## Computed gap between filled and empty levels and maximum shift of a host atom for point defects in crystals that contain magnesium

The table reports gap between filled and empty levels and maximum shift of a host atom for 12 point defects in crystals that contain magnesium. These values were not measured but calculated, with PBEsol in VASP.

```
crystal	crystal structure	defect	gap between filled and empty levels (eV)	max. shift of a host atom (Å)
MgZn5O6	P3m1	Cu interstitial, cell of 37 atoms	0.00	1.030
Mg2TiGeO6	R3	Ti-on-Ge antisite, cell of 40 atoms	3.37	0.061
Mg2Zn3O5	I-4m2	Zn vacancy (site 1 of 2), cell of 49 atoms	0.00	0.235
MgZn3O4	P3m1	Mg interstitial, −2% biaxial strain in the (0001) plane, cell of 33 atoms	0.88	1.632
MgZn3CdSe5	Imm2	Se vacancy (site 2 of 5), cell of 29 atoms	1.34	0.825
RbMg2AsSe	I-4m2	As vacancy, −1% biaxial strain in the (001) plane, cell of 24 atoms	0.00	0.832
Mg2ZnCd2Te5	Cm	Te vacancy (next to 1 Cd, 2 Mg and 1 Zn), cell of 29 atoms	1.57	1.135
MgSc4ZnS8	F-43m	S vacancy (next to 1 Mg and 3 Sc), cell of 27 atoms	0.00	0.595
MgCd3O4	P-43m	Cd interstitial, cell of 33 atoms	0.00	2.333
MgTiB2O6	R-3	Mg-on-Ti antisite, cell of 40 atoms	0.00	0.105
MgAl2Se2S2	I4_1md	Al vacancy, cell of 27 atoms	0.00	0.304
Mg2AsBr	R3m	Br vacancy, cell of 27 atoms	0.00	0.207
```

The largest maximum shift of a host atom in the table is found for the Cd interstitial in MgCd3O4 (2.333 Å), and the smallest maximum shift of a host atom for the Ti-on-Ge antisite in Mg2TiGeO6 (0.061 Å). The gap between filled and empty levels and the maximum shift of a host atom do not appear to be related in any systematic way here. For the remaining crystals the mean maximum shift of a host atom is 0.556 Å, whereas for the 3 crystals that contain cadmium it is 1.431 Å.